The table below collects the calculated lattice parameter b, volume per atom, density and lattice parameter c of 9 crystals of space group P2/m that contain selenium, obtained with PBEsol in SIESTA.

```
crystal,b (Å),volume per atom (Å³),density (g/cm³),c (Å)
ScAlSeS2,3.4922,21.4,3.34,7.9396
Pb6Te5Se,4.5380,33.0,8.22,11.1141
La4Se3O3,3.8942,22.5,6.19,8.6269
ScInTe2Se,3.8019,27.1,6.06,9.3940
NaSbTeSe,4.2600,28.7,5.08,7.7322
Cd6Te5Se,4.1958,26.4,7.29,10.3642
ScGaSeS2,3.5326,21.6,3.96,7.9345
Sn6Te5Se,4.4372,30.8,6.41,10.8628
ScInSeS2,3.6906,22.6,4.46,8.1023
```

In general, a larger volume per atom goes together with a larger lattice parameter b, though not in every case. Against this tendency, ScInTe2Se has a larger volume per atom than La4Se3O3 (27.1 Å³ against 22.5 Å³) but a smaller lattice parameter b (3.8019 Å against 3.8942 Å). Across the table, the lattice parameter b is largest for Pb6Te5Se (4.5380 Å) and smallest for ScAlSeS2 (3.4922 Å).